Shear modulus, Poisson's ratio and elastic constant C44 for crystals that contain cobalt

This table holds calculated shear modulus, Poisson's ratio and elastic constant C44 for 13 crystals that contain cobalt. The method is PET-OMat-S, and the program is UPET.

```
crystal       structure  shear modulus (GPa)  Poisson's ratio  C44 (GPa)
Al7Co             P-6m2                   11             0.44          1
NaCo4Sb12          Im-3                   49             0.25         39
TaNb3Co8            R3m                  113             0.27        105
Co2As            P4/nmm                   45             0.37         18
CoPdSi     half-Heusler                   57             0.35         39
TiCoCu2            P4mm                   31             0.40         68
TiCo2Mo         Heusler                   39             0.40         77
Co6NiAg           P-6m2                   73             0.31         68
CoNiCuMo          I-4m2                   72             0.35        104
HfCo          CsCl type                   61             0.31         57
Al3CoCu2         P4/mmm                   51             0.33         97
InCoCu2            P4mm                   29             0.39         67
Al2Co      antifluorite                   44             0.33         45
```

Of all entries, Al7Co has the highest Poisson's ratio (0.44) and NaCo4Sb12 the lowest (0.25). Crystals with a higher shear modulus mostly have a lower Poisson's ratio. CoNiCuMo and NaCo4Sb12 break the pattern. The shear modulus of CoNiCuMo is higher (72 GPa against 49 GPa), but its Poisson's ratio is higher (0.35 against 0.25).